**Density and volume per atom computed for a set of crystals that contain gallium**

Below are the density and volume per atom of 9 crystals that contain gallium. They were calculated with VASP, using r2SCAN. Unlike the other columns, the mean atomic mass was obtained from the formula alone.

```
crystal           mean atomic mass (u)  density (g/cm³)  volume per atom (Å³)
GaS (P6_3/mmc)                    50.9             3.77                  22.4
Ga2Si3 (P-3m1)                    44.7             4.07                  18.2
GaP (R-3m)                        50.3             4.11                  20.4
ScGa (rock salt)                  57.3             4.43                  21.5
Ga3AlAs4 (P3m1)                   67.0             4.88                  22.8
GaN (Fmm2)                        41.9             5.00                  13.9
Ga3Sb2P (P3m1)                    80.6             5.16                  25.9
Ga3SbAs2 (P3m1)                   80.1             5.36                  24.8
Ga3AlN4 (P-43m)                   36.5             5.43                  11.2
```

As a tendency, the volume per atom was larger for crystals with a higher mean atomic mass. One exception was ScGa: its mean atomic mass was higher than that of GaS (57.3 u against 50.9 u), yet its volume per atom was smaller (21.5 Å³ against 22.4 Å³). The calculated volume per atom was largest for Ga3Sb2P (25.9 Å³) and smallest for Ga3AlN4 (11.2 Å³).